The table below lists the estimated Vickers hardness and elastic constant C11 of 11 crystals that contain nitrogen, as calculated with MACE-MPA-0 in MACE 0.3.16.

| crystal | estimated Vickers hardness (GPa) | C11 (GPa) |
|---|---|---|
| In6P5N (P31m) | 4.21 | 112.50 |
| AlGa2As2N (P3m1) | 5.01 | 116.07 |
| Al3InAs2N2 (P3m1) | 4.43 | 120.92 |
| In5P3N2 (R3m) | 4.58 | 121.75 |
| Al2Ga3As2N3 (R3m) | 4.73 | 125.57 |
| AlIn2P2N (P3m1) | 5.12 | 140.40 |
| Al5GaP3N3 (P3m1) | 7.86 | 166.84 |
| AlGa3PN3 (P3m1) | 9.76 | 198.96 |
| GaN (zinc blende) | 14.78 | 222.05 |
| AlGaInN3 (P3m1) | 12.18 | 292.00 |
| InB3N4 (P-43m) | 14.97 | 369.27 |

A higher elastic constant C11 is usually accompanied by a higher estimated Vickers hardness in this table. Not every crystal fits. In5P3N2 has a higher elastic constant C11 than AlGa2As2N (121.75 GPa against 116.07 GPa), but a lower estimated Vickers hardness (4.58 GPa against 5.01 GPa). Averaged over the 3 crystals that contain arsenic, the estimated Vickers hardness is 4.72 GPa. For the remaining crystals the average is 9.18 GPa. Among the crystals in the table, InB3N4 has the highest estimated Vickers hardness, at 14.97 GPa, while In6P5N has the lowest, at 4.21 GPa.